# Films that contain nickel: surface energy and work function

The entries in the table are the surface energy and work function of 8 films that contain nickel, computed with PBEsol in VASP 6.6.1.

| crystal | crystal structure | film | surface energy (J/m²) | work function (eV) |
|---|---|---|---|---|
| CaZnNiP2(100) | I-4m2 | 7.7 Å | 0.95 | 3.686 |
| NiPdSiGe(010) | Pmc2_1 | 11.8 Å | 1.85 | 4.344 |
| Al2Ni(100) | C2/m | 19.2 Å | 1.21 | 4.468 |
| NiAg3(110) | P4/mmm | 8.0 Å | 1.30 | 4.546 |
| NiRuSiGe(001) | P2_1 | 4.7 Å | 1.85 | 4.885 |
| TiNi4W(100) | C2/m | 3.9 Å | 2.87 | 4.944 |
| NiH(001) | rock salt | 7.3 Å | 1.55 | 4.978 |
| FeCoNi2(110) | Pmmm | 6.0 Å | 2.43 | 5.137 |

There is a general tendency in the table for the surface energy to be higher when the work function is larger. The trend does not hold for NiAg3(110) and NiPdSiGe(010). With 4.546 eV, NiAg3(110) has the larger work function (against 4.344 eV for NiPdSiGe(010)), but its surface energy is lower: 1.30 J/m² against 1.85 J/m². The largest work function in the table belongs to FeCoNi2(110) (5.137 eV), the smallest to CaZnNiP2(100) (3.686 eV). With 4.944 eV and 4.978 eV, TiNi4W(100) and NiH(001) are close in work function, yet their surface energy is 2.87 J/m² and 1.55 J/m² respectively.